# Computed values of maximum gap near the Fermi level, maximum shift of a host atom and outward shift of the neighbours for point defects in crystals that contain cadmium

For 13 point defects in crystals that contain cadmium, the table gives the maximum gap near the Fermi level, maximum shift of a host atom and outward shift of the neighbours as calculated with PBE in VASP 6.6.1.

| crystal | crystal structure | defect | max. gap near the Fermi level (eV) | max. shift of a host atom (Å) | mean outward shift of neighbours (Å) |
|---|---|---|---|---|---|
| Cd3SiO5 | P4/nmm | O vacancy (1-fold site), cell of 35 atoms | 1.16 | 0.493 | -0.49 |
| Zn5CdSe2S4 | P3m1 | Se vacancy (next to 4 Zn), cell of 35 atoms | 1.20 | 0.690 | -0.19 |
| MgZnCd2O4 | Pm | Zn-on-Cd antisite (site 1 of 2), cell of 32 atoms | 0.56 | 0.210 | -0.18 |
| Mg2ZnCdTe4 | P3m1 | Zn-on-Cd antisite, cell of 32 atoms | 1.16 | 0.140 | -0.14 |
| Cd5Te3Se2 | Cm | Cd vacancy (site 1 of 5), cell of 29 atoms | 0.69 | 0.258 | -0.13 |
| MgZn4Cd3O8 | P3m1 | O vacancy (site 5 of 8), cell of 47 atoms | 0.39 | 0.500 | -0.12 |
| GaInCdO4 | Imma | O vacancy (next to 1 Cd, 1 Ga and 2 In), cell of 27 atoms | 0.40 | 0.465 | -0.10 |
| AlInCdO4 | R3m | O vacancy (site 1 of 4), cell of 27 atoms | 1.34 | 0.371 | -0.09 |
| ZnCd3Se2S2 | P3m1 | S-on-Se antisite (next to 3 Cd and 1 Zn), cell of 32 atoms | 0.79 | 0.113 | -0.08 |
| Mg2ZnCdO4 | Pm | O vacancy (next to 1 Cd, 1 Mg and 2 Zn), cell of 31 atoms | 1.67 | 0.460 | -0.07 |
| MgCdS2 | R-3m | Mg-on-Cd antisite, cell of 28 atoms | 1.48 | 0.065 | -0.06 |
| ZnCd3Se4 | P3m1 | Se vacancy (site 2 of 4), cell of 31 atoms | 0.82 | 0.940 | -0.02 |
| Cd2SeS | R3m | Se-on-S antisite, cell of 28 atoms | 0.63 | 0.089 | 0.09 |

In this table, the maximum gap near the Fermi level and the outward shift of the neighbours are not related in any clear way.